### Table of density and lattice parameter a for crystals of space group P-62m

Here we list density and lattice parameter a for 9 crystals of space group P-62m. The calculations used EAM and were run in LAMMPS. The column for mean atomic mass is taken from the formula. No calculation was needed for it.

```
crystal,density (g/cm³),mean atomic mass (u),a (Å)
Pt5Mo,19.306,179,4.770
ZrTi5,4.921,55,5.167
AlAg5,9.170,94,4.972
Ti5Al,4.250,44,5.048
Zr3Al3NiCu2,6.057,60,6.402
Ti5Ta,6.544,70,5.082
Pd5Mo,11.321,105,4.811
Mg5Pb,3.847,55,5.593
FeCo5,8.688,58,4.354
```

Crystals with a larger lattice parameter a mostly have a lower density. There are exceptions. Zr3Al3NiCu2 is an exception. Its lattice parameter a is larger than that of Ti5Al (6.402 Å against 5.048 Å). Yet its density is higher: 6.057 g/cm³ against 4.250 g/cm³.